Crystals of space group Cm: Fermi velocity and density of states near the Fermi level

Calculations with r2SCAN in VASP were carried out for 10 crystals of space group Cm. The table gives the resulting Fermi velocity and density of states near the Fermi level. Prior to these calculations, all structures had been relaxed using PBE. Unlike the other columns, the mean atomic mass is not obtained from the calculations but from the composition.

| crystal | mean atomic mass (u) | mean Fermi velocity (×10⁵ m/s) | DOS within 0.2 eV of the Fermi level (states/eV per atom) |
|---|---|---|---|
| Co2CuRu | 70.62 | 3.2 | 0.773 |
| NiAgAuPd | 117.49 | 3.8 | 0.712 |
| TiMoH | 48.27 | 3.7 | 0.702 |
| TaNbCN | 74.97 | 3.4 | 0.514 |
| GaNiAgPd | 85.68 | 5.5 | 0.471 |
| InAlSb2 | 96.33 | 8.8 | 0.405 |
| InBSbN | 65.35 | 5.8 | 0.404 |
| GaInSbN | 80.08 | 6.5 | 0.310 |
| Al2CuAg | 56.34 | 10.4 | 0.304 |
| AlInSbN | 69.39 | 5.3 | 0.269 |

In most cases, a crystal with a higher Fermi velocity has a lower density of states near the Fermi level. InAlSb2 and AlInSbN run against this tendency. InAlSb2 has the higher Fermi velocity of the two (8.8 ×10⁵ m/s against 5.3 ×10⁵ m/s), yet its density of states near the Fermi level is higher (0.405 states/eV per atom against 0.269 states/eV per atom). Of the crystals in the table, Al2CuAg has the highest Fermi velocity (10.4 ×10⁵ m/s) and Co2CuRu the lowest (3.2 ×10⁵ m/s).